## The band gaps of crystals of space group C2/m that contain oxygen

Here are the band gaps I calculated for 11 crystals of space group C2/m that contain oxygen, using r2SCAN+rVV10 as implemented in VASP 6.6.1. I should add that the structures used here had already been relaxed with r2SCAN. The mean atomic mass in the table is not a result of the calculations but follows directly from the formula.

```
crystal     mean atomic mass (u)  band gap (eV)
Ba2CuAg3O4                 72.58          1.964
WCO                        70.62          0.000
FeRuBi2O6                  67.09          0.000
Ba2Cu3AgO4                 63.72          1.886
NbO2                       41.63          0.000
TiRu3O8                    39.92          0.000
Y2Si2O7                    31.45          5.332
NbAlO4                     30.65          3.983
V2ZnO6                     29.25          2.420
Ca3V2O8                    26.93          3.847
Al2O3                      20.39          5.511
```

The band gap tends to move opposite to the mean atomic mass, in the sense that crystals whose mean atomic mass is higher mostly have a smaller band gap. An example that does not follow the pattern is Ba2CuAg3O4, whose mean atomic mass of 72.58 u exceeds the 41.63 u of NbO2, while the band gap of Ba2CuAg3O4 (1.964 eV) is larger than that of NbO2 (0.000 eV).